Minimum direct gaps of crystals that contain silver

I calculated the minimum direct gaps of 8 crystals that contain silver with HSE06, using the unnamed code, and the table lists the results. Before these calculations I relaxed the crystal structures with a different method, PBEsol. The mean atomic mass in the table is not a result of the calculations. It follows directly from the formula.

| crystal | minimum direct gap (eV) | mean atomic mass (u) |
|---|---|---|
| NaAgSe (P4/nmm) | 1.0 | 69.94 |
| Ba2Ag2AsP (P-6m2) | 1.0 | 99.38 |
| Ag2O (Pn-3m) | 1.2 | 77.25 |
| CsAg3S2 (C2/m) | 1.4 | 86.77 |
| Li3Ag2F5 (Immm) | 2.9 | 33.16 |
| Sc2AgAuO4 (P-6m2) | 3.0 | 57.34 |
| Y2AgAuO4 (P-6m2) | 3.6 | 68.33 |
| Na3LiAgBr2Cl3 (Imm2) | 4.6 | 44.99 |

On the whole, the mean atomic mass is lower where the minimum direct gap is larger. Compare CsAg3S2 and NaAgSe. Although the minimum direct gap of CsAg3S2 (1.4 eV) is larger than that of NaAgSe (1.0 eV), the mean atomic mass of CsAg3S2 (86.77 u) is higher than that of NaAgSe (69.94 u).